**Maximum lasting d-shell moment and Sommerfeld coefficient for a set of crystals that contain oxygen**

For 7 crystals that contain oxygen, the maximum lasting d-shell moment and Sommerfeld coefficient were calculated with PBEsol+DMFT using w2dynamics 1.1.5 on the bands of Quantum ESPRESSO 7.5, and the results are collected in the following table. Relaxed structures were taken from a prior step with r2SCAN. The calculations assume a paramagnet at 600 K. Unlike the other columns, the mean atomic mass is not calculated but follows directly from the formula.

| crystal | structure | mean atomic mass (u) | max. lasting moment of a d shell (μB) | Sommerfeld coefficient γ (mJ/(K²·mol of atoms)) |
|---|---|---|---|---|
| BaSrNb2O6 | Fm-3m | 50.68 | 0.16 | 0.82 |
| NiBiO3 | R3m | 63.13 | 0.58 | 1.77 |
| NbRuO4 | Pmn2_1 | 43.00 | 0.35 | 1.90 |
| RuPbO3 | P6_3/mmc | 71.25 | 1.30 | 3.02 |
| VIrO4 | Cmmm | 51.19 | 1.69 | 5.01 |
| VO | P-62m | 33.47 | 1.43 | 6.93 |
| NiAuO2 | R-3m | 71.92 | 1.61 | 7.05 |

In most cases, a crystal with a larger maximum lasting d-shell moment also has a larger Sommerfeld coefficient. An exception to the tendency is found in NiBiO3 and NbRuO4, where the maximum lasting d-shell moment is larger for NiBiO3 (0.58 μB versus 0.35 μB) while the Sommerfeld coefficient of NiBiO3 is smaller (1.77 mJ/(K²·mol of atoms) versus 1.90 mJ/(K²·mol of atoms)).